A table of density and volume per atom for crystals of space group R-3m

For 15 crystals of space group R-3m, the following table gives the density and volume per atom as calculated with PBE+D3(BJ) in the unnamed plane-wave code. The mean atomic mass is fixed by the formula, so it is not a calculated result like the rest.

```
crystal   density (g/cm³)  volume per atom (Å³)  mean atomic mass (u)
VS2                  3.86                  16.5                 38.35
GaS                  3.92                  21.6                 50.89
SnSb2O4              6.34                  15.9                 60.89
CdCl2                4.03                  25.2                 61.10
Al2TeSe2             4.96                  22.8                 67.90
As                   5.96                  20.9                 74.92
Ga2TeSe2             6.10                  23.1                 85.00
Sb2TeS2              5.52                  26.2                 87.05
CdBr2                5.18                  29.1                 90.74
Bi2S3                6.69                  25.5                102.83
AlAuI4               6.53                  31.0                121.93
MnBi2Te4             7.64                  30.5                140.47
PbI2                 6.05                  42.2                153.67
Pt3Te4              11.28                  23.0                156.52
Bi4Te3               8.54                  33.9                174.10
```

A higher mean atomic mass mostly goes with a larger volume per atom here, although the trend is not strict. Pt3Te4 goes against this: its mean atomic mass is higher than that of CdBr2 (156.52 u against 90.74 u), yet its volume per atom is smaller (23.0 Å³ against 29.1 Å³). The volume per atom ranges from 15.9 Å³ for SnSb2O4 up to 42.2 Å³ for PbI2.